Using GPAW 26.7.0 with PBEsol, we calculated the mean nearest-neighbour distance, Fermi velocity and density of states near the Fermi level of 13 crystals that contain silver. The table summarises these values.

```json
[
  {"crystal": "AgPb3", "structure": "I4/mmm", "mean nearest-neighbour distance (Å)": 3.336, "mean Fermi velocity (×10⁵ m/s)": 10.0, "DOS within 0.2 eV of the Fermi level (states/eV per atom)": 0.42},
  {"crystal": "GaAg3", "structure": "P-3m1", "mean nearest-neighbour distance (Å)": 2.797, "mean Fermi velocity (×10⁵ m/s)": 10.4, "DOS within 0.2 eV of the Fermi level (states/eV per atom)": 0.28},
  {"crystal": "AlAg3", "structure": "Fm-3m", "mean nearest-neighbour distance (Å)": 2.766, "mean Fermi velocity (×10⁵ m/s)": 13.4, "DOS within 0.2 eV of the Fermi level (states/eV per atom)": 0.26},
  {"crystal": "InNiAgAu", "structure": "F-43m", "mean nearest-neighbour distance (Å)": 2.751, "mean Fermi velocity (×10⁵ m/s)": 8.4, "DOS within 0.2 eV of the Fermi level (states/eV per atom)": 0.43},
  {"crystal": "GaAg", "structure": "Cmmm", "mean nearest-neighbour distance (Å)": 2.700, "mean Fermi velocity (×10⁵ m/s)": 11.5, "DOS within 0.2 eV of the Fermi level (states/eV per atom)": 0.26},
  {"crystal": "AgRh", "structure": "P3m1", "mean nearest-neighbour distance (Å)": 2.683, "mean Fermi velocity (×10⁵ m/s)": 3.4, "DOS within 0.2 eV of the Fermi level (states/eV per atom)": 1.08},
  {"crystal": "AlCuAgPt", "structure": "F-43m", "mean nearest-neighbour distance (Å)": 2.659, "mean Fermi velocity (×10⁵ m/s)": 10.8, "DOS within 0.2 eV of the Fermi level (states/eV per atom)": 0.31},
  {"crystal": "Al2CuAg", "structure": "Pmm2", "mean nearest-neighbour distance (Å)": 2.650, "mean Fermi velocity (×10⁵ m/s)": 8.4, "DOS within 0.2 eV of the Fermi level (states/eV per atom)": 0.24},
  {"crystal": "NbAg2Rh", "structure": "P4/mmm", "mean nearest-neighbour distance (Å)": 2.643, "mean Fermi velocity (×10⁵ m/s)": 3.4, "DOS within 0.2 eV of the Fermi level (states/eV per atom)": 1.03},
  {"crystal": "AgRu", "structure": "P4/mmm", "mean nearest-neighbour distance (Å)": 2.619, "mean Fermi velocity (×10⁵ m/s)": 3.7, "DOS within 0.2 eV of the Fermi level (states/eV per atom)": 1.37},
  {"crystal": "AlNiAgRu", "structure": "F-43m", "mean nearest-neighbour distance (Å)": 2.604, "mean Fermi velocity (×10⁵ m/s)": 2.5, "DOS within 0.2 eV of the Fermi level (states/eV per atom)": 1.08},
  {"crystal": "CoAgSn2", "structure": "P-3m1", "mean nearest-neighbour distance (Å)": 2.603, "mean Fermi velocity (×10⁵ m/s)": 5.4, "DOS within 0.2 eV of the Fermi level (states/eV per atom)": 0.64},
  {"crystal": "AgS", "structure": "C2/c", "mean nearest-neighbour distance (Å)": 2.415, "mean Fermi velocity (×10⁵ m/s)": 6.0, "DOS within 0.2 eV of the Fermi level (states/eV per atom)": 0.36}
]
```

There is a general tendency for the density of states near the Fermi level to be lower in crystals whose Fermi velocity is higher. Compare AlCuAgPt with Al2CuAg. Although the Fermi velocity of AlCuAgPt (10.8 ×10⁵ m/s) is higher than that of Al2CuAg (8.4 ×10⁵ m/s), the density of states near the Fermi level of AlCuAgPt (0.31 states/eV per atom) is higher than that of Al2CuAg (0.24 states/eV per atom). The density of states near the Fermi level ranges from 0.24 states/eV per atom for Al2CuAg up to 1.37 states/eV per atom for AgRu. Calculations of this kind do not tell us whether all of these crystals can actually be made. Some of them exist only on paper.